Calculated Debye temperature, lattice parameter a and formation energy for 7 crystals of space group P-6m2 that contain carbon are tabulated here. Method: MACE-MPA-0, program: MACE. Only the mean atomic mass is not computed here. It is derived from the formula.

\begin{tabular}{lrrrr}
\hline
crystal & mean atomic mass (u) & elastic Debye temperature (K) & a (Å) & formation energy (eV/atom) \\
\hline
VMnC2 & 32.48 & 641.29 & 2.777 & -0.0619 \\
In2CO & 64.41 & 285.68 & 3.940 & -0.0719 \\
TaVBe2C2 & 45.66 & 792.16 & 3.040 & -0.2927 \\
Ga2CO & 41.86 & 446.79 & 3.580 & -0.3170 \\
TaNb3C4 & 63.46 & 437.84 & 3.679 & -0.4349 \\
TiCrAlC & 34.71 & 673.22 & 2.971 & -0.4586 \\
ZrHfCN & 73.93 & 527.15 & 3.240 & -1.2665 \\
\hline
\end{tabular}

TaVBe2C2 has the highest Debye temperature (792.16 K), In2CO the lowest (285.68 K). As a rule, though not without exceptions, a crystal with a larger lattice parameter a has a lower Debye temperature. Not every pair follows this. For TaVBe2C2 the lattice parameter a is 3.040 Å, for VMnC2 it is 2.777 Å, yet the Debye temperature of TaVBe2C2, at 792.16 K, is higher than the 641.29 K of VMnC2. Some of these crystals exist only on paper, and the calculations do not tell which of them can be made.